**Calculated band gaps for crystals of three elements**

For 13 crystals of three elements I calculated the band gaps with HSE06@PBE, using GPAW 26.7.0, and collected the results in the table below. Before these calculations, the structures had been relaxed with a different method, r2SCAN. The mean atomic mass column needs no calculation at all, since the formula fixes it.

| crystal | structure | mean atomic mass (u) | band gap (eV) |
|---|---|---|---|
| HfSiO4 | P2_1/c | 45.10 | 5.03 |
| Sr2ZnAs2 | I4/mmm | 78.09 | 1.00 |
| AlGaO3 | R3c | 28.94 | 5.80 |
| MgZnO2 | I4_1/amd | 30.42 | 3.77 |
| HfSiO4 | R-3m | 45.10 | 3.41 |
| BaCd2As2 | P-3m1 | 102.40 | 0.81 |
| AlIn2As3 | Imm2 | 80.23 | 1.00 |
| HfSn3O8 | P-42m | 55.22 | 3.39 |
| Cd2TeSe | P-4m2 | 107.85 | 1.14 |
| Cd2Pb3Se5 | C2/m | 124.13 | 0.89 |
| LuBO3 | R-3c | 46.76 | 7.06 |
| SnBrCl | Cmmm | 78.02 | 2.24 |
| AgSbS3 | C2/m | 65.16 | 1.84 |

Of all the entries, BaCd2As2 has the smallest band gap (0.81 eV), while LuBO3 has the largest (7.06 eV). Looking down the columns, crystals with a larger band gap usually show a lower mean atomic mass. Compare LuBO3 with MgZnO2. Although LuBO3 has the larger band gap, 7.06 eV against 3.77 eV, its mean atomic mass of 46.76 u is higher than that of MgZnO2, 30.42 u.